**The minimum direct gap and mean nearest-neighbour distance of crystals that contain niobium**

Each row of the table is one of 8 crystals that contain niobium. The minimum direct gap and mean nearest-neighbour distance are given for each. The calculations used LDA and were run in GPAW.

| crystal | structure | minimum direct gap (eV) | mean nearest-neighbour distance (Å) |
|---|---|---|---|
| NbRuBi | half-Heusler | 1.5 | 2.68 |
| NbRuSb | half-Heusler | 1.4 | 2.63 |
| NbN | I4_1md | 0.6 | 2.19 |
| KNbO3 | cubic perovskite | 2.2 | 2.13 |
| NaNbO3 | cubic perovskite | 2.4 | 2.11 |
| La2YNbO7 | Ama2 | 3.1 | 2.09 |
| NbInO4 | P2/c | 3.5 | 1.93 |
| LiNbO3 | P4mm | 2.7 | 1.90 |

Which crystal has the largest mean nearest-neighbour distance? It is NbRuBi, at 2.68 Å. The smallest belongs to LiNbO3, at 1.90 Å. A rough rule holds in this set. A larger minimum direct gap tends to come with a smaller mean nearest-neighbour distance. Treat it as a tendency only. The trend does not hold for every pair. Compare NbRuBi with NbN. The minimum direct gap of NbRuBi is 1.5 eV, that of NbN is 0.6 eV. But the mean nearest-neighbour distance of NbRuBi is larger, at 2.68 Å against 2.19 Å.